Calculated elastic constant C44, maximum zone-centre phonon frequency without LO shift and longitudinal speed of sound for crystals that contain vanadium

For 15 crystals that contain vanadium I have put together the elastic constant C44, maximum zone-centre phonon frequency without LO shift and longitudinal speed of sound below. None of these numbers are measured. They come from MACE-MPA-0 calculations run in MACE.

| crystal | structure | C44 (GPa) | max. phonon at Γ, no LO shift (cm⁻¹) | longitudinal speed of sound (km/s) |
|---|---|---|---|---|
| TaVBe2B2 | P-6m2 | 284 | 859.93 | 8.9 |
| TiNbVN3 | P3m1 | 180 | 549.14 | 8.0 |
| TiVC2 | P4/mmm | 157 | 606.65 | 10.3 |
| TiVMo2N4 | P3m1 | 156 | 588.32 | 9.0 |
| V5CN4 | R-3m | 108 | 538.48 | 8.1 |
| VCo2Si6 | P-3m1 | 87 | 369.75 | 6.9 |
| Zr3HfV2N6 | P-3m1 | 80 | 421.38 | 6.9 |
| V2FeMo | Heusler | 76 | 256.41 | 7.0 |
| VCoSi | half-Heusler | 75 | 333.09 | 7.2 |
| V4GaNi4Si3 | P-43m | 68 | 328.88 | 6.2 |
| TiVSiC | R3m | 66 | 521.37 | 7.5 |
| NbVSiC | R3m | 60 | 520.38 | 6.7 |
| Ta2V3CN4 | P3m1 | 40 | 492.91 | 6.2 |
| ZrVMoN3 | I4mm | 36 | 592.97 | 7.2 |
| V2ZnSe4 | spinel | 24 | 235.20 | 4.2 |

The maximum zone-centre phonon frequency without LO shift and the longitudinal speed of sound mostly move together in this table, with a higher maximum zone-centre phonon frequency without LO shift usually meaning a higher longitudinal speed of sound. An example that does not fit is Ta2V3CN4, whose maximum zone-centre phonon frequency without LO shift of 492.91 cm⁻¹ is higher than the 256.41 cm⁻¹ of V2FeMo, while its longitudinal speed of sound, at 6.2 km/s, is lower than the 7.0 km/s of V2FeMo. NbVSiC and VCoSi go against the trend as well. The maximum zone-centre phonon frequency without LO shift of NbVSiC is higher (520.38 cm⁻¹ compared with 333.09 cm⁻¹), but its longitudinal speed of sound (6.7 km/s) is lower than that of VCoSi (7.2 km/s).